## The formation energy and effective electron mass of crystals of three elements

We calculated the formation energy and effective electron mass of 9 crystals of three elements with PBEsol in VASP 6.6.1, and the results are listed below. Keep in mind that the mean atomic mass column is taken from the formula, not from the calculations.

| crystal | structure | formation energy (eV/atom) | mean atomic mass (u) | electron mass (mₑ) |
|---|---|---|---|---|
| LiGaS2 | Pca2_1 | -0.95 | 35 | 0.36 |
| CsRbSe | P4/nmm | -1.07 | 99 | 0.32 |
| Rb4ZrSe4 | P-43m | -1.20 | 83 | 0.44 |
| Al2HgS4 | spinel | -0.88 | 55 | 0.13 |
| Cs4P2S5 | Cm | -0.90 | 69 | 1.07 |
| InAg7O4 | R-3m | -0.15 | 78 | 0.22 |
| V2CdO6 | C2/m | -2.16 | 34 | 3.60 |
| AlAgCl4 | P-42c | -1.20 | 46 | 0.44 |
| Ca3ZnF8 | Cmmm | -3.49 | 28 | 0.59 |

A higher formation energy mostly goes with a smaller effective electron mass in this table, although the trend is not strict. Not all crystals follow this pattern. The formation energy is higher for Cs4P2S5 (-0.90 eV/atom) than for Rb4ZrSe4 (-1.20 eV/atom), whereas the effective electron mass of Cs4P2S5 (1.07 mₑ) is larger than that of Rb4ZrSe4 (0.44 mₑ).